Crystals that contain carbon: Young's modulus, volume per atom and formation energy

This screening covers 11 crystals that contain carbon. For each crystal, the Young's modulus, volume per atom and formation energy were computed at the PET-MAD-S 1.6 level using UPET.

```
crystal             Young's modulus (GPa)  volume per atom (Å³)  formation energy (eV/atom)
LaB5C (P4mm)                       277.25                 9.889                       −0.42
HfTa2C3 (Cmmm)                     377.43                11.482                       −0.87
HfTaC2 (P4/mmm)                    390.21                11.697                       −0.93
Hf3Ta2NbC6 (C2/m)                  397.38                11.724                       −0.95
TaC (NiAs type)                    445.98                11.736                       −0.37
TaMoC2 (R3m)                       113.24                13.369                        0.09
HfNbCN (P-6m2)                     259.53                13.483                       −1.08
Ga2InAg3C3 (P-62m)                 129.34                16.118                        0.55
Zr4HgGeC2 (P-6m2)                  165.28                17.308                       −0.84
Si10SnC (Cm)                       140.94                19.262                        0.21
Ge4Sn7C3 (R3m)                      87.15                22.865                        0.55
```

Crystals with a higher formation energy tend to have a lower Young's modulus. The trend is not strict. An example against the trend is TaC. Its formation energy of −0.37 eV/atom exceeds the −1.08 eV/atom of HfNbCN. Its Young's modulus of 445.98 GPa is nonetheless higher than that of HfNbCN, which is 259.53 GPa. 4 crystals in the table contain hafnium. Their mean formation energy is −0.96 eV/atom. The remaining crystals average −0.03 eV/atom.